Calculated change in volume per atom and substitution energy of tin-doped crystals

The table lists change in volume per atom and substitution energy for 9 tin-doped crystals. All values were calculated with PBE+D3 in CP2K 2026.2.

```
crystal     crystal structure                      defect  change in volume (%)  substitution energy (eV)
GaInS2                    R3m  Sn-doped, cell of 28 atoms                  2.89                      1.50
CaAlSi                  P-6m2  Sn-doped, cell of 24 atoms                  2.57                      0.42
Al2AsP                    R3m  Sn-doped, cell of 28 atoms                  2.27                      1.98
AlInSbP                   R3m  Sn-doped, cell of 28 atoms                  1.64                      0.56
Ga3Sb2As                I-4m2  Sn-doped, cell of 30 atoms                  1.29                      0.89
KNa3Al2In2              P-4m2  Sn-doped, cell of 32 atoms                  0.16                      0.14
InBP2                   P-4m2  Sn-doped, cell of 32 atoms                 −0.01                      1.10
Bi4Se3                   R-3m  Sn-doped, cell of 28 atoms                 −0.46                     −0.21
Li4GaAu2Pb                R3m  Sn-doped, cell of 32 atoms                 −1.08                     −0.42
```

- The substitution energy ranges from −0.42 eV for Sn-doped Li4GaAu2Pb to 1.98 eV for Sn-doped Al2AsP.
- In general, the higher the substitution energy, the larger the change in volume per atom.
- This does not hold for Sn-doped InBP2 and Sn-doped CaAlSi. Sn-doped InBP2 has the higher substitution energy of the two, 1.10 eV against 0.42 eV. Its change in volume per atom of −0.01 % is smaller than the 2.57 % of Sn-doped CaAlSi.
- The table can be split by whether the crystals contain phosphorus. The 3 that do have a mean substitution energy of 1.21 eV. The others have a mean of 0.39 eV.

All defects here are neutral. The energies refer to exchange of atoms with the pure elements.